For this exercise I calculated the Fermi velocity and density of states near the Fermi level of 6 crystals that contain zinc with PBEsol+SOC, running FLEUR MaX-R8.1, and collected the results in the table below. The crystal structures come from an earlier relaxation with PBEsol. The mean atomic mass in the table is not a result of the calculations. It follows from the formula alone.

| crystal | structure | mean Fermi velocity (×10⁵ m/s) | DOS within 0.2 eV of the Fermi level (states/eV per atom) | mean atomic mass (u) |
|---|---|---|---|---|
| YZn | CsCl type | 2.897 | 1.14 | 77.14 |
| LaZn | CsCl type | 4.240 | 1.01 | 102.14 |
| LuYZnOs | F-43m | 5.033 | 0.53 | 129.87 |
| ZnAu3 | Cu3Au type | 9.322 | 0.33 | 164.07 |
| ZnCu | CsCl type | 13.460 | 0.24 | 64.46 |
| ZnAg | CsCl type | 14.089 | 0.24 | 86.62 |

The Fermi velocity ranges from 2.897 ×10⁵ m/s for YZn up to 14.089 ×10⁵ m/s for ZnAg. As a rule, where the Fermi velocity is higher, the density of states near the Fermi level is lower.